The table holds 20 films that contain aluminium. It lists their surface energy and mean nearest-neighbour distance. UPET was used to compute these with PET-OMat-S.

| crystal | crystal structure | film | surface energy (J/m²) | mean nearest-neighbour distance (Å) |
|---|---|---|---|---|
| CeAl3(111) | Cu3Au type | 9.9 Å | 0.959 | 2.92 |
| AlAg(11-20) | WC type | 8.9 Å | 0.839 | 2.71 |
| CaAl2InAs(11-20) | P3m1 | 6.6 Å | 0.378 | 2.70 |
| AlSb(110) | zinc blende | 6.6 Å | 0.555 | 2.69 |
| AlCuAg2(11-20) | P3m1 | 4.2 Å | 1.063 | 2.58 |
| Al4CdPt(11-20) | R-3m | 8.5 Å | 0.957 | 2.56 |
| Al2Cu(100) | I4/mcm | 12.2 Å | 1.234 | 2.51 |
| Al2GaCu2(11-20) | P3m1 | 4.1 Å | 0.929 | 2.51 |
| AlCu(10-10) | R-3m | 7.1 Å | 1.035 | 2.50 |
| Al3NiRu(110) | I4mm | 8.6 Å | 1.613 | 2.49 |
| Al4Cu5Ir(010) | C2/m | 6.0 Å | 1.373 | 2.47 |
| Al8Co3(100) | C2/m | 12.1 Å | 0.949 | 2.45 |
| Al2NiCu(010) | Cm | 7.3 Å | 1.704 | 2.44 |
| Al4Co(001) | I4/m | 7.5 Å | 0.970 | 2.43 |
| AlInAsP(100) | Pmn2_1 | 4.1 Å | 0.522 | 2.41 |
| Al2Ni(11-20) | CdI2 type | 5.6 Å | 1.369 | 2.39 |
| Al5As4P(11-20) | R3m | 4.0 Å | 0.590 | 2.39 |
| Al2Ga2AsP3(11-20) | R3m | 3.9 Å | 0.602 | 2.33 |
| AlInSbN(11-20) | P3m1 | 7.8 Å | 0.139 | 2.12 |
| AlB2AsP2(11-20) | P3m1 | 3.5 Å | 0.663 | 1.97 |

CeAl3(111) has the largest mean nearest-neighbour distance in the table, at 2.92 Å. AlB2AsP2(11-20) has the smallest, at 1.97 Å. There is no clear trend of the surface energy with the mean nearest-neighbour distance in this table. Compare Al2NiCu(010) with Al4Co(001). Their mean nearest-neighbour distances are close, 2.44 Å and 2.43 Å. Their surface energies are not, 1.704 J/m² and 0.970 J/m².